**Films with (010) faces: minimum direct gap, electron affinity and ionisation energy**

The calculations used r2SCAN as implemented in VASP. They were carried out for 10 films with (010) faces. The table gives the resulting minimum direct gap, electron affinity and ionisation energy. Each crystal structure was first relaxed with PBEsol. The present values were calculated afterwards.

| crystal | crystal structure | film | minimum direct gap (eV) | electron affinity (eV) | ionisation energy (eV) |
|---|---|---|---|---|---|
| NaCo2AgO4(010) | C2/m | 7.2 Å | 0.4 | 3.613 | 3.9 |
| Mg3NiC4(010) | Immm | 8.6 Å | 0.6 | 3.569 | 3.9 |
| Rb4PdPtC4(010) | C2/m | 5.3 Å | 0.9 | 0.379 | 1.2 |
| Ge3TeSeS(010) | Cm | 7.9 Å | 1.1 | 4.026 | 4.9 |
| Sb4Te3Se3(010) | C2/m | 4.1 Å | 1.6 | 3.638 | 5.2 |
| ScAlN2(010) | Pmmn | 4.4 Å | 2.0 | 2.032 | 4.0 |
| HfO2(010) | – | 8 Å, Hf at the surface | 2.3 | 1.512 | 3.8 |
| K2SeCl2O5(010) | – | 11 Å, Se at the surface | 2.7 | 3.534 | 6.2 |
| ZrHfO4(010) | Pc | 15.1 Å | 4.0 | 3.415 | 7.4 |
| LuTaO4(010) | P2/c | 5.4 Å | 5.2 | 2.906 | 8.1 |

No crystal in the table exceeds the minimum direct gap of LuTaO4(010), which is 5.2 eV. None falls below that of NaCo2AgO4(010), which is 0.4 eV. The table shows a tendency. A higher ionisation energy usually comes with a larger minimum direct gap.

Ge3TeSeS(010) and HfO2(010) go against this tendency. Ge3TeSeS(010) has the higher ionisation energy, 4.9 eV against 3.8 eV. Yet its minimum direct gap is smaller, 1.1 eV against 2.3 eV. Split the table into the 5 crystals that contain oxygen and the others. The mean minimum direct gap is 2.9 eV in the first group. It is 1.2 eV in the second.